Films with (100) faces that contain oxygen: surface energy and mean nearest-neighbour distance

This table holds calculated surface energy and mean nearest-neighbour distance for 8 films with (100) faces that contain oxygen. The method is CHGNet 0.3.0, and the program is the chgnet package.

| crystal | crystal structure | film | surface energy (J/m²) | mean nearest-neighbour distance (Å) |
|---|---|---|---|---|
| BaLaGaO4(100) | I4mm | 9.9 Å | 0.672 | 2.115 |
| TiVO4(100) | I-4m2 | 5.7 Å | 0.411 | 1.863 |
| TaNbO5(100) | Pmn2_1 | 3.9 Å | 0.439 | 1.867 |
| ZrO2(100) | P4_2/nmc | 9.1 Å | 1.041 | 2.085 |
| LiSiNO(100) | Pca2_1 | 10.5 Å | 1.204 | 1.712 |
| SiO2(100) | P4_12_12 | 10.1 Å | 1.887 | 1.586 |
| TiNbO4(100) | I-4m2 | 3.9 Å | 0.438 | 1.917 |
| SrCu2O3(100) | Cmmm | 4.0 Å | 0.662 | 1.981 |

Of all entries, SiO2(100) has the highest surface energy (1.887 J/m²) and TiVO4(100) the lowest (0.411 J/m²). Here mean nearest-neighbour distance says little about surface energy.